### Exercise: density of states near the Fermi level, work function, mean nearest-neighbour distance and surface energy across films with (001) faces that contain palladium

Consider 8 films with (001) faces that contain palladium. For each of them, density of states near the Fermi level, work function, mean nearest-neighbour distance and surface energy were calculated with PBEsol, using GPAW 26.7.0, and the results are collected in the table.

```
crystal       crystal structure    film  DOS within 0.2 eV of the Fermi level (states/eV per atom)  work function (eV)  mean nearest-neighbour distance (Å)  surface energy (J/m²)
Ni3Pd2(001)                Immm  19.9 Å                                                        1.7                4.75                                2.463                  1.929
Pd(001)                     fcc   7.8 Å                                                        2.1                5.23                                2.718                  1.894
PdF2(001)                rutile   6.9 Å                                                        0.9                5.46                                2.023                  0.609
Ti2Pd3(001)                Cmcm   9.1 Å                                                        0.9                4.44                                2.572                  1.770
NiPdGe(001)              P4/nmm  12.4 Å                                                        0.2                4.44                                2.418                  1.282
PdSeS(001)               P2_1/c   8.7 Å                                                        0.3                4.83                                2.273                  0.605
CoPdGe2(001)               P2_1  14.6 Å                                                        0.6                4.59                                2.401                  0.873
PdSi(001)                  Pnma  12.2 Å                                                        0.4                4.62                                2.423                  1.802
```

Of all entries, Pd(001) shows the largest mean nearest-neighbour distance (2.718 Å), while PdF2(001) shows the smallest (2.023 Å). Surface energy and mean nearest-neighbour distance tend to move together here, a higher surface energy mostly coming with a larger mean nearest-neighbour distance. Ni3Pd2(001) runs against this trend. Its surface energy is higher than that of Pd(001) (1.929 J/m² against 1.894 J/m²), yet its mean nearest-neighbour distance is smaller (2.463 Å against 2.718 Å).